Table of band gaps for crystals that contain oxygen

In the following table, 12 crystals that contain oxygen are compared by their band gaps, as calculated with LAK in VASP 6.6.1. Before these calculations, all structures had been relaxed using PBEsol. Unlike the other columns, the mean atomic mass is derived from the formula rather than from the calculations.

| crystal | mean atomic mass (u) | band gap (eV) |
|---|---|---|
| Ba2FeWO6 (Fm-3m) | 61.0 | 0.000 |
| Ba2SnPbO6 (P4/mmm) | 69.7 | 0.000 |
| La2CuO4 (I4/mmm) | 57.9 | 0.000 |
| BaPt3O6 (Cmmm) | 81.9 | 0.000 |
| Ba2CaIrO6 (Fm-3m) | 60.3 | 0.728 |
| TaNb2SbO10 (P4mm) | 46.3 | 1.650 |
| K2TaNbO6 (Amm2) | 44.8 | 2.461 |
| Zn3Be2O5 (Imm2) | 29.4 | 2.644 |
| CaHfTiSnO6 (F-43m) | 48.1 | 2.869 |
| HfSiO4 (P-4m2) | 45.1 | 3.216 |
| BaSrZrSnO6 (P4mm) | 53.1 | 3.677 |
| MgO (rock salt) | 20.2 | 5.896 |

For the 5 crystals that contain barium, the mean band gap comes to 0.881 eV, whereas the other crystals average 2.677 eV. There is a general tendency for the band gap to be smaller when the mean atomic mass is higher. The tendency does not hold for BaSrZrSnO6 and K2TaNbO6: BaSrZrSnO6 has the higher mean atomic mass of the two, 53.1 u against 44.8 u, but its band gap, 3.677 eV, is larger than that of K2TaNbO6, 2.461 eV.